## Density and minimum direct gap across crystals of two elements

This table holds calculated values of density and minimum direct gap for 8 crystals of two elements. The calculations used PBE+D3(BJ) and were run in GPAW.

```
crystal    structure  density (g/cm³)  minimum direct gap (eV)
KF         rock salt            2.534                    6.193
TiO2       CdI2 type            3.827                    2.616
TiCl4           C2/c            2.579                    2.427
SnCl4           P2/c            3.209                    2.322
AgI         wurtzite            5.639                    1.364
AgI      zinc blende            5.642                    1.338
Bi2Se3          Pnma            7.936                    0.916
GaSe           P-6m2            5.031                    0.787
```

Bi2Se3 reaches the highest density in the table (7.936 g/cm³), while KF has the lowest (2.534 g/cm³). As the minimum direct gap grows, the density tends to fall, though not in every case. An exception appears between AgI (zinc blende) (minimum direct gap 1.338 eV, density 5.642 g/cm³) and GaSe (minimum direct gap 0.787 eV, density 5.031 g/cm³). The minimum direct gap is larger for AgI (zinc blende), but its density is higher.